Calculated change in volume per atom and density of states near the Fermi level for point defects in crystals that contain tantalum

The table lists the change in volume per atom and density of states near the Fermi level of 9 point defects in crystals that contain tantalum, calculated with PBEsol in GPAW.

```
crystal,crystal structure,defect,change in volume (%),DOS within 0.4 eV of the Fermi level (states/eV per atom)
TaVH,Cm,25% Nb,-0.19,0.63
TaFe2,cubic Laves,"Nb-doped, cell of 24 atoms",-0.07,1.24
TaWAs2,Pmm2,12.5% Nb,-0.01,0.40
TaNb2MoAs8,Cm,4.17% Al,0.08,0.29
Ta2NbIr,Heusler,25% Pd,0.46,0.65
TaSi2,P6_222,"Ge-doped, cell of 27 atoms",0.57,0.31
Ta3Nb5N8,P3m1,12.5% C,0.68,0.22
Ta3Mo2C5,C2/m,"Zr-doped, cell of 30 atoms",0.94,0.36
Ta2NbSi6,C222,16.7% Al,2.06,0.26
```

With 1.24 states/eV per atom, Nb-doped TaFe2 shows the highest density of states near the Fermi level of the crystals listed, whereas Ta3Nb5N8 with 12.5% C shows the lowest density of states near the Fermi level, 0.22 states/eV per atom. Across the table, density of states near the Fermi level and change in volume per atom tend to run in opposite directions: crystals with a higher density of states near the Fermi level mostly have a smaller change in volume per atom.

Ta2NbIr with 25% Pd and TaWAs2 with 12.5% Nb run counter to this trend. The density of states near the Fermi level is 0.65 states/eV per atom for Ta2NbIr with 25% Pd and 0.40 states/eV per atom for TaWAs2 with 12.5% Nb, whereas the change in volume per atom is 0.46 % and -0.01 %, so that the change in volume per atom of Ta2NbIr with 25% Pd is larger despite its higher density of states near the Fermi level. Zr-doped Ta3Mo2C5 and TaNb2MoAs8 with 4.17% Al do not follow the tendency either. The density of states near the Fermi level of Zr-doped Ta3Mo2C5 (0.36 states/eV per atom) is higher than that of TaNb2MoAs8 with 4.17% Al (0.29 states/eV per atom), and the change in volume per atom of Zr-doped Ta3Mo2C5 (0.94 %) is nevertheless larger than that of TaNb2MoAs8 with 4.17% Al (0.08 %).